## Computed formation energy and band gap for crystals of space group C222 that contain oxygen

For 9 crystals of space group C222 that contain oxygen, the formation energy and band gap have been calculated with PBE, using Quantum ESPRESSO. The results are collected in the table below. The column for mean atomic mass requires no calculation, since it is determined by the formula.

| crystal | formation energy (eV/atom) | mean atomic mass (u) | band gap (eV) |
|---|---|---|---|
| TaNbV2O8 | -2.521 | 42.0 | 0.0 |
| ZrGe2O6 | -2.117 | 36.9 | 3.9 |
| ZrHfNb2O8 | -2.922 | 48.6 | 0.0 |
| Ge2SnO6 | -1.437 | 40.0 | 2.4 |
| ZrTi3O8 | -3.133 | 30.2 | 2.3 |
| TaNbCr2O8 | -2.402 | 42.2 | 0.0 |
| ZrC2O6 | -1.594 | 23.5 | 2.9 |
| ZrTi2O6 | -3.083 | 31.4 | 3.7 |
| ZrPb2O6 | -1.378 | 66.8 | 1.5 |

On the whole, mean atomic mass and band gap move in opposite directions across the table, although individual crystals depart from this. ZrGe2O6 and ZrTi3O8 form an exception: the higher mean atomic mass belongs to ZrGe2O6 (36.9 u, compared with 30.2 u), whereas its band gap (3.9 eV) is larger than that of ZrTi3O8 (2.3 eV). Taking separately the 3 crystals that contain niobium, one obtains a mean band gap of 0.0 eV. The other crystals give a mean of 2.8 eV.